## Crystals of space group P4_32_12: minimum direct gaps

Listed: 6 crystals of space group P4_32_12, with their minimum direct gaps from PBEsol calculations in Quantum ESPRESSO 7.5. No calculation is needed for the mean atomic mass, which follows from the formula.

\begin{tabular}{lrr}
\hline
crystal & mean atomic mass (u) & minimum direct gap (eV) \\
\hline
CO2 & 14.67 & 6.71 \\
SiO2 & 20.03 & 5.59 \\
GeO2 & 34.88 & 3.41 \\
TeO2 & 53.20 & 3.00 \\
Cu2S & 53.05 & 0.97 \\
Ba3Ge2 & 111.45 & 0.41 \\
\hline
\end{tabular}

Crystals with a larger minimum direct gap mostly have a lower mean atomic mass. Counterexample: TeO2 and Cu2S. Minimum direct gap: 3.00 eV and 0.97 eV. Mean atomic mass: 53.20 u and 53.05 u. So TeO2 has the larger minimum direct gap and yet the higher mean atomic mass. Down the group, the minimum direct gap falls throughout: CO2 6.71 eV, SiO2 5.59 eV, GeO2 3.41 eV. Range of the minimum direct gap: from 0.41 eV for Ba3Ge2 to 6.71 eV for CO2.